A comparison of change in volume per atom, gap between filled and empty levels and distance to the site's neighbours among tellurium-doped crystals

The entries of the following table give the change in volume per atom, gap between filled and empty levels and distance to the site's neighbours of 12 tellurium-doped crystals, as computed with HSE06 in the unnamed code.

```
crystal      crystal structure                      defect  change in volume (%)  gap between filled and empty levels (eV)  mean distance to neighbours (Å)
GeO2                    P3_121  Te-doped, cell of 27 atoms                  4.63                                      4.56                             1.95
MgSe               zinc blende  Te-doped, cell of 54 atoms                  0.94                                      3.42                             2.74
Mg2ZnSe2S               Cmc2_1  Te-doped, cell of 48 atoms                  1.00                                      3.40                             2.72
GeS2                     I-42d  Te-doped, cell of 48 atoms                  1.68                                      3.04                             2.54
ZnS                     P6_3mc  Te-doped, cell of 32 atoms                  2.56                                      2.73                             2.56
MgO                  rock salt  Te-doped, cell of 54 atoms                  4.40                                      2.64                             2.35
SnS2                     Fd-3m  Te-doped, cell of 48 atoms                  1.36                                      1.70                             2.85
CdGeP2                   I-42d  Te-doped, cell of 40 atoms                  1.20                                      1.38                             2.77
GaSb               zinc blende  Te-doped, cell of 32 atoms                  3.23                                      0.00                             2.99
Zn2Sn2Sb3As                 C2  Te-doped, cell of 32 atoms                  1.07                                      0.00                             2.84
ZnIn2SnAs4               I-42m  Te-doped, cell of 32 atoms                  2.48                                      0.00                             2.84
Sr2ZnSb2                  Ibam  Te-doped, cell of 30 atoms                  0.05                                      0.00                             2.94
```

The distance to the site's neighbours and the gap between filled and empty levels broadly move in opposite directions. Where the distance to the site's neighbours is larger, the gap between filled and empty levels is usually smaller. The trend does not hold for every pair. For Te-doped MgSe the distance to the site's neighbours is 2.74 Å, larger than the 2.35 Å of Te-doped MgO, but the gap between filled and empty levels of Te-doped MgSe is 3.42 eV, which is larger than the 2.64 eV found for Te-doped MgO. For the 3 crystals that contain germanium, the distance to the site's neighbours averages 2.42 Å. The remaining entries average 2.76 Å. Among all entries, the largest distance to the site's neighbours is found for Te-doped GaSb and the smallest distance to the site's neighbours for Te-doped GeO2, with values of 2.99 Å and 1.95 Å respectively.